LDA calculations in CP2K give the shear modulus, band gap and bulk modulus of the 9 crystals of space group I-4m2 listed here.

| crystal | shear modulus (GPa) | band gap (eV) | bulk modulus (GPa) |
|---|---|---|---|
| Ge5Pb | 40 | 0.00 | 61 |
| AlGa2N3 | 115 | 2.58 | 200 |
| Sc2AlN3 | 55 | 1.94 | 169 |
| Ge4Sn | 45 | 0.00 | 64 |
| Zn5TeSe2S2 | 32 | 1.09 | 73 |
| Ga2CuPS2 | 44 | 0.37 | 93 |
| Al2InAsP2 | 41 | 1.44 | 78 |
| B3PN2 | 266 | 1.25 | 280 |
| AlGa2Sb3 | 34 | 0.50 | 56 |

As a rule, where the bulk modulus is higher, the band gap is larger too. Exceptions exist. For Ge4Sn, the bulk modulus is 64 GPa and the band gap 0.00 eV, for AlGa2Sb3 they are 56 GPa and 0.50 eV, so the bulk modulus of Ge4Sn is higher while its band gap is smaller. Averaged over the 3 crystals that contain nitrogen, the band gap is 1.92 eV, against 0.57 eV for the others.